### Band gap, surface energy and mean nearest-neighbour distance calculated for films with (110) faces that contain boron

The table below lists the band gap, surface energy and mean nearest-neighbour distance of 13 films with (110) faces that contain boron. All values were calculated with PBEsol in GPAW.

\begin{tabular}{lrrrrr}
\hline
crystal & crystal structure & film & band gap (eV) & surface energy (J/m²) & mean nearest-neighbour distance (Å) \\
\hline
GaB2As3(110) & Cmc2\_1 & 16.1 Å & 0.71 & 0.937 & 2.12 \\
BeAlB(110) & half-Heusler & 3.5 Å & 0.00 & 1.885 & 2.07 \\
BAs(110) & zinc blende & 6.8 Å & 0.36 & 1.683 & 2.02 \\
NaBS2(110) & P2\_1/c & 8.5 Å & 2.03 & 0.334 & 2.00 \\
FeNiB(110) & Fmmm & 3.6 Å & 0.00 & 2.717 & 1.97 \\
BP(110) & zinc blende & 20.8 Å & 0.26 & 2.211 & 1.94 \\
BaB6(110) & Pm-3m & 6.0 Å & 0.00 & 2.729 & 1.87 \\
Ca3BN3(110) & P4/mmm & 5.0 Å & 0.91 & 0.659 & 1.87 \\
LaB6(110) & Pm-3m & 11.7 Å & 0.00 & 3.033 & 1.86 \\
SrB6(110) & Pm-3m & 5.9 Å & 0.00 & 2.971 & 1.85 \\
CaB6(110) & Pm-3m & 5.8 Å & 0.00 & 3.040 & 1.84 \\
MoB4(110) & Immm & 10.1 Å & 0.00 & 2.291 & 1.83 \\
BN(110) & zinc blende & 3.8 Å & 0.40 & 3.416 & 1.48 \\
\hline
\end{tabular}

GaB2As3(110) had the largest mean nearest-neighbour distance of all the crystals, 2.12 Å, whereas the mean nearest-neighbour distance of BN(110) was the smallest, 1.48 Å. I found that a larger mean nearest-neighbour distance usually went together with a lower surface energy. The trend was broken by BeAlB(110) and Ca3BN3(110): although the mean nearest-neighbour distance of BeAlB(110) (2.07 Å) was larger than that of Ca3BN3(110) (1.87 Å), its surface energy (1.885 J/m²) was higher than that of Ca3BN3(110) (0.659 J/m²). With a mean nearest-neighbour distance of 1.87 Å, Ca3BN3(110) was almost level with LaB6(110), which had 1.86 Å. The surface energy of the two, however, was 0.659 J/m² and 3.033 J/m², a clear difference.